I've put the lattice parameter b, lattice parameter c and volume per atom of 9 crystals of space group Pna2_1 into the table below. The figures come from LDA calculations run in CP2K.

\begin{tabular}{lrrr}
\hline
crystal & b (Å) & c (Å) & volume per atom (Å³) \\
\hline
ZnGeN2 & 6.3408 & 5.14 & 10.96 \\
GaCuO2 & 6.3830 & 5.40 & 11.30 \\
MgSiN2 & 6.4248 & 4.98 & 10.48 \\
MgZnO2 & 6.4476 & 5.14 & 11.65 \\
MgGeN2 & 6.5633 & 5.14 & 11.48 \\
CdSiN2 & 6.6320 & 5.23 & 11.58 \\
MgSnN2 & 6.8270 & 5.44 & 13.56 \\
MgSiP2 & 7.9847 & 6.30 & 20.50 \\
MgSiSb2 & 8.8551 & 7.15 & 29.34 \\
\hline
\end{tabular}

- There is a general tendency for the lattice parameter b to be larger where the volume per atom is larger.
- There are exceptions, such as ZnGeN2 compared with MgSiN2. The volume per atom is larger for ZnGeN2, at 10.96 Å³ rather than 10.48 Å³, and yet the lattice parameter b is smaller, at 6.3408 Å rather than 6.4248 Å.
- Of all the crystals here, MgSiSb2 has the largest volume per atom (29.34 Å³) and MgSiN2 the smallest (10.48 Å³).
- Going down the group in the series MgSiN2 10.48 Å³, MgGeN2 11.48 Å³, MgSnN2 13.56 Å³, the volume per atom rises at every step.